Data set of defect formation energy and gap between filled and empty levels for oxygen vacancies

For 12 oxygen vacancies, the table reports the defect formation energy and gap between filled and empty levels. These are calculated values: Quantum ESPRESSO was used with PBEsol throughout.

```
crystal	crystal structure	defect	defect formation energy (eV)	gap between filled and empty levels (eV)
SiO2	P4_32_12	O vacancy, cell of 23 atoms	0.9	5.575
SrCaAu4O8	I-4	O vacancy (site 1 of 2), cell of 27 atoms	2.2	1.159
Na3Cu5O4	Cm	O vacancy (next to 2 Cu), cell of 23 atoms	3.8	0.772
V2CoO6	C2/m	O vacancy (site 2 of 3), cell of 26 atoms	4.0	0.000
AlGa2InO6	Cm	O vacancy (next to 2 Ga), cell of 29 atoms	4.0	2.420
ScAlBi2O6	R3	O vacancy (next to 1 Al), cell of 29 atoms	4.6	1.049
AlHO2	Pmn2_1	O vacancy (site 2 of 2), cell of 31 atoms	4.9	6.221
ScTaO4	Cmmm	O vacancy (next to 1 Sc and 2 Ta), −1.6% biaxial strain in the (001) plane, cell of 23 atoms	6.4	0.163
LaIO	P4/nmm	O vacancy, cell of 23 atoms	6.5	0.834
LiBO2	P2_1/c	O vacancy (4-fold site), cell of 31 atoms	6.6	2.903
LiAl5O8	Pmna	O vacancy (site 2 of 3), cell of 27 atoms	6.7	2.623
Sr2HfO4	P4_2/ncm	O vacancy (site 3 of 3), cell of 27 atoms	6.7	0.730
```

The largest gap between filled and empty levels in the table belongs to the O vacancy in AlHO2, at 6.221 eV. The smallest belongs to the O vacancy in V2CoO6, at 0.000 eV. In this table, the gap between filled and empty levels and the defect formation energy show no clear relation to each other.